Each row of the table is one of 16 crystals of four elements. The transverse speed of sound, elastic constant C44 and elastic constant C33 are given for each. The calculations used PET-MAD-S 1.6 and were run in UPET 0.3.1.

```
crystal       structure  transverse speed of sound (km/s)  C44 (GPa)  C33 (GPa)
Pb2BrClF2          P4mm                               1.6       19.4       46.1
Ru2Mo2P3C          P3m1                               3.7      157.7      451.1
BeAg2SnS4         I-42m                               2.2       27.9      103.3
HfTaNbN3           I4mm                               3.2       85.2      426.3
Cd8Te4SeS3         P3m1                               1.5        9.2       75.2
ScAl2InN4           R3m                               5.1      134.2      516.8
GeSnTeSe            R3m                               1.8       27.2       23.9
HfTi4NbC6          P3m1                               5.1      189.6      453.8
Cd4Hg2Te3Se3       P3m1                               1.4       10.2       72.2
InCuAg2Au           R3m                               1.2       30.8      148.2
CaScGaN2            R3m                               4.3       66.4      224.0
Mg3Zn3SeS5         P3m1                               2.8       20.7      114.9
Ba2Li2CS          P-6m2                               2.3       24.6       61.2
GaTlAsP             R3m                               2.1       25.9      120.8
Ag2HgSnSe4        I-42m                               1.3       15.8       53.9
CuGeAsS             R3m                               2.6       29.0      145.8
```

The elastic constant C44 and the elastic constant C33 tend to rise together in this table. A crystal with a higher elastic constant C44 will most often have a higher elastic constant C33. A few may break the pattern. Here is a case that breaks the rule. GeSnTeSe has an elastic constant C44 of 27.2 GPa, Cd8Te4SeS3 one of 9.2 GPa. So the elastic constant C44 is higher for GeSnTeSe. Its elastic constant C33 is 23.9 GPa, though, and that is lower than 75.2 GPa for Cd8Te4SeS3. Compare two groups. Group one: the 3 crystals that contain nitrogen, with a mean elastic constant C33 of 389.0 GPa. Group two: the rest, with 143.9 GPa.